### Young's modulus, c-axis thermal expansion coefficient at 300 K and entropy at 298 K across elemental crystals

We collect here the Young's modulus, c-axis thermal expansion coefficient at 300 K and entropy at 298 K of 10 elemental crystals. PET-OMAD-S calculations in UPET provide every value.

| crystal | Young's modulus (GPa) | c-axis thermal expansion coefficient at 300 K (×10⁻⁶/K) | entropy at 298 K (J/(K·mol of atoms)) |
|---|---|---|---|
| Pb (hcp) | 21.26 | 33 | 66.06 |
| Lu (hcp) | 68.44 | 13 | 49.26 |
| Na (hcp) | 7.39 | 50 | 47.45 |
| Ag (hcp) | 109.59 | -47 | 41.67 |
| Ag (P6_3/mmc) | 117.88 | 11 | 40.91 |
| As (R-3m) | 88.46 | 62 | 36.15 |
| Ir (R-3m) | 525.70 | 7 | 34.80 |
| Os (hcp) | 592.32 | 6 | 31.20 |
| Ru (hcp) | 480.86 | 9 | 26.82 |
| Be (hcp) | 292.10 | 11 | 8.98 |

At the top of the range in Young's modulus stands Os with 592.32 GPa. At the bottom stands Na with 7.39 GPa. A higher entropy at 298 K usually goes with a lower Young's modulus, although the trend is not strict. Ir and Be run against this trend: Ir has the higher entropy at 298 K (34.80 J/(K·mol of atoms) against 8.98 J/(K·mol of atoms)), yet its Young's modulus is higher, 525.70 GPa against 292.10 GPa.